### Computed values: elastic constant C44, Young's modulus, lattice parameter c and maximum zone-centre phonon frequency without LO shift of crystals of space group P422

The table covers 12 crystals of space group P422. Its columns give the elastic constant C44, Young's modulus, lattice parameter c and maximum zone-centre phonon frequency without LO shift. Every value comes from a calculation with MACE-MPA-0 in MACE 0.3.16.

```
crystal,C44 (GPa),Young's modulus (GPa),c (Å),"max. phonon at Γ, no LO shift (cm⁻¹)"
HfWTe8,19.56,57.8,6.80,150.16
ZrWTe8,21.51,63.0,6.84,175.69
Mn2ZnIn8Cu,20.37,54.9,5.51,176.91
Mn2In8CuAg,19.84,53.2,5.67,179.86
Mn2In8NiCu,24.72,65.3,5.61,186.06
TaNbTe8,22.91,63.7,6.67,188.76
TiWTe8,17.94,53.7,6.66,188.87
HfWSe8,23.70,73.2,6.48,197.63
TaNbSe8,28.30,79.6,6.29,213.61
TaNbS8,31.33,89.8,6.18,276.00
HfWS8,29.46,94.3,6.31,300.48
CoNiW8Si2,136.67,321.5,4.83,360.35
```

Where the Young's modulus is higher, the elastic constant C44 is mostly higher too. HfWTe8 and Mn2ZnIn8Cu break the tendency. With 57.8 GPa, the Young's modulus of HfWTe8 is higher than the 54.9 GPa of Mn2ZnIn8Cu. Its elastic constant C44, 19.56 GPa, is lower than the 20.37 GPa of Mn2ZnIn8Cu. In the series TaNbS8 31.33 GPa, TaNbSe8 28.30 GPa, TaNbTe8 22.91 GPa, one element changes, going down a group. The elastic constant C44 falls at each step. The elastic constant C44 is highest for CoNiW8Si2 and lowest for TiWTe8. The values are 136.67 GPa and 17.94 GPa.

Calculations of this kind do not show whether all these crystals can be made. Some exist only on paper.